# Computed mean nearest-neighbour distance and minimum direct gap of crystals that contain oxygen

We consider 7 crystals that contain oxygen. Their mean nearest-neighbour distance and minimum direct gap were computed in the unnamed plane-wave code at the revPBE+D3(BJ) level and are listed below. The mean atomic mass depends only on the formula. It is therefore not an outcome of the calculations.

```
crystal          mean nearest-neighbour distance (Å)  minimum direct gap (eV)  mean atomic mass (u)
ScAlO3 (R-3c)                                   1.91                    4.022                    24
AlInO3 (R-3c)                                   1.95                    2.152                    38
ZnO (P4_2/mnm)                                  1.95                    0.887                    41
LaAlO3 (R-3c)                                   2.02                    4.098                    43
LuAlO3 (R-3c)                                   1.95                    5.209                    50
SnO2 (I4_1/amd)                                 2.07                    1.902                    50
AlBiO3 (R-3c)                                   2.01                    2.754                    57
```

Crystals with a higher mean atomic mass tend to have a larger mean nearest-neighbour distance as well. The rule is not strict. Compare LuAlO3 and LaAlO3. The mean atomic mass of LuAlO3 is higher, at 50 u against 43 u. Yet its mean nearest-neighbour distance is smaller: 1.95 Å against 2.02 Å. The mean nearest-neighbour distance reaches its maximum for SnO2 and its minimum for ScAlO3. The two values are 2.07 Å and 1.91 Å.